Computed density, mean nearest-neighbour distance and net spin moment per atom for a set of crystals of three elements

The table below lists the density, mean nearest-neighbour distance and net spin moment per atom of 15 crystals of three elements, as calculated with PBE in VASP 6.6.1. Unlike the other columns, the mean atomic mass comes from the formula of each crystal rather than from the calculations.

```
crystal            density (g/cm³)  mean atomic mass (u)  mean nearest-neighbour distance (Å)  net moment per atom (μB)
InFeO3 (R32)                 6.179                    44                               2.0489                      0.00
FePt2Ir (Heusler)           17.764                   160                               2.6859                      0.78
Ti4Al7Co (Pmmm)              3.943                    37                               2.7207                      0.11
Fe3Co3Ni4 (P4mm)             8.625                    58                               2.4862                      1.55
SrV2C2 (P4mm)                4.186                    43                               2.1192                      0.10
MgCuF4 (Cmmm)                3.921                    27                               2.0079                      0.17
Mn6NiPt5 (Pmmm)             12.826                   114                               2.6591                      2.20
Al2FeF9 (P-3m1)              2.996                    23                               1.8334                      0.42
MnRu2Si (Heusler)            9.204                    71                               2.5564                      0.75
CoNiPt (P2/m)               13.660                   104                               2.5465                      0.94
Co2Ni9Pt (P-3m1)            10.244                    70                               2.4840                      0.79
Mn3SnN (Pm-3m)               8.504                    60                               2.0970                      0.59
VCo2Sn (Heusler)             8.762                    72                               2.6059                      0.75
LiNiO2 (C2/m)                4.694                    24                               1.9584                      0.25
Fe5CuSe6 (R-3)               7.069                    68                               2.4630                      0.82
```

The largest mean nearest-neighbour distance in this set belongs to Ti4Al7Co (2.7207 Å), and the smallest mean nearest-neighbour distance belongs to Al2FeF9 (1.8334 Å). For most pairs of crystals in the table, the one whose mean nearest-neighbour distance is larger also has the higher mean atomic mass. A counterexample appears with Ti4Al7Co and Co2Ni9Pt: with 2.7207 Å against 2.4840 Å, Ti4Al7Co has the larger mean nearest-neighbour distance, and still its mean atomic mass is lower, at 37 u compared with 70 u. Although the mean nearest-neighbour distance of FePt2Ir (2.6859 Å) is close to that of Ti4Al7Co (2.7207 Å), their mean atomic mass differs clearly, at 160 u against 37 u.

With PBE, the calculated volumes are usually a little larger than measured, so the densities are a little too low.